### Crystals of space group P-3m1 that contain vanadium: volume per atom and density

Using PBE in the unnamed code, I worked out the volume per atom and density for 9 crystals of space group P-3m1 that contain vanadium, and these calculated values make up the table below.

| crystal | volume per atom (Å³) | density (g/cm³) |
|---|---|---|
| VAl4N2 | 13.4 | 3.3 |
| VMo3S8 | 20.0 | 4.1 |
| V | 13.8 | 6.1 |
| V3Si2 | 14.9 | 4.7 |
| VBe2P3 | 12.8 | 3.5 |
| V3H2 | 8.9 | 5.8 |
| VMoSe4 | 22.5 | 5.7 |
| V2AlC | 12.2 | 4.8 |
| V2GeO2 | 13.9 | 4.9 |

Knowing the volume per atom of a crystal in this table does not say much about its density. Density is related to the other two quantities simply: it is the mean atomic mass over the volume per atom. Taking the mass in u and the volume in Å³, a factor of 1.6605 converts the ratio to g/cm³. Of the crystals in the table, VMoSe4 has the largest volume per atom (22.5 Å³) and V3H2 has the smallest volume per atom (8.9 Å³).